### Fermi velocity, degree of spin polarisation near the Fermi level and maximum atomic spin moment of selected crystals that contain silver

Using CP2K 2026.2 at the PBE level, the Fermi velocity, degree of spin polarisation near the Fermi level and maximum atomic spin moment were obtained for 13 crystals that contain silver. They are listed below. Structural relaxation had been carried out beforehand with PBEsol.

```
crystal   structure  mean Fermi velocity (×10⁵ m/s)  degree of spin polarisation (%)  max. spin moment of an atom (μB)
MnGaAgPt      F-43m                             6.9                             22.1                              4.07
MnAlAgPt      F-43m                             6.9                             24.1                              4.03
MnFeAgGe      F-43m                             5.2                              8.8                              3.53
MnNiAgGe      F-43m                             4.8                              1.1                              3.95
CoCu2Ag         R3m                             4.6                             52.0                              1.78
CoCuAg         P3m1                             4.1                             62.5                              1.77
CoAg        WC type                             3.8                             66.7                              1.83
Ti2ZnAg      P4/mmm                             3.5                             13.8                              0.72
MnAgO2         R-3m                             2.8                             48.8                              2.47
Ni2AgAu        Pmm2                             2.4                             65.0                              0.44
CoAg2Sn     Heusler                             2.4                             75.9                              1.62
NiAgO2         R-3m                             2.3                             86.0                              0.78
NiAg       I4_1/amd                             2.2                             64.7                              0.33
```

The 5 crystals that contain manganese have a mean Fermi velocity of 5.3 ×10⁵ m/s. The others average 3.2 ×10⁵ m/s. Where the Fermi velocity is higher, the maximum atomic spin moment is mostly larger too. CoCuAg and MnAgO2 go against this: CoCuAg has the higher Fermi velocity (4.1 ×10⁵ m/s against 2.8 ×10⁵ m/s), yet its maximum atomic spin moment is smaller (1.77 μB against 2.47 μB). These results say nothing about whether every crystal listed can actually be made. Some of them exist only on paper.